## Crystals of three elements compared by volume per atom and density

The table lists volume per atom and density for 11 crystals of three elements, calculated at the LDA level with VASP. Unlike the other columns, the mean atomic mass is fixed by the formula alone.

```
crystal,volume per atom (Å³),mean atomic mass (u),density (g/cm³)
Sc2CdS4 (Aem2),24.486,47,3.2
Si4GeC5 (I-4m2),10.538,25,3.9
LiFeP (P4/nmm),12.568,31,4.1
Ga3AlAs4 (P-4m2),22.192,67,5.0
CoNiSi4 (C2/m),12.447,38,5.1
AlGa3Sb4 (Cm),28.037,90,5.4
Ga5As3N2 (I-4m2),17.085,60,5.8
ZnGeN2 (R3m),11.221,42,6.1
Mo6SiGe (F4_132),14.377,85,9.8
HfNbC2 (R-3m),11.466,74,10.7
TaSeN (P2_1/c),14.112,91,10.7
```

Ga3AlAs4 and CoNiSi4 match closely in density, at 5.0 g/cm³ and 5.1 g/cm³, yet their mean atomic masses are 67 u and 38 u. Where the density is higher, the mean atomic mass is usually higher too. Compared with Ga3AlAs4, ZnGeN2 has a higher density, 6.1 g/cm³ against 5.0 g/cm³, but a lower mean atomic mass, 42 u against 67 u. More room per atom (22.192 Å³, against 11.221 Å³ for ZnGeN2) makes Ga3AlAs4 the less dense crystal, despite its heavier atoms.